We calculated the band gaps of 6 crystals of space group P6_3/mmc that contain oxygen with LDA (VWN) as implemented in FLEUR, and the table that follows reports the values obtained. All calculations start from crystal structures that had been relaxed beforehand with PBE. The mean atomic mass in the table is not a result of the calculations but follows directly from the chemical formula.

```
crystal	mean atomic mass (u)	band gap (eV)
AlInO3	38.0	2.035
SrTiO3	36.7	1.717
GaInO3	46.5	1.190
Cs2O	93.9	0.604
BaMnO3	48.1	0.000
BaReO3	74.3	0.000
```

A general tendency emerges from the data, in that a lower mean atomic mass is usually found in crystals with a larger band gap. Not all crystals follow the trend, as Cs2O and BaMnO3 show. The band gap is larger for Cs2O (0.604 eV versus 0.000 eV), but the mean atomic mass of Cs2O, 93.9 u, is higher than that of BaMnO3, 48.1 u.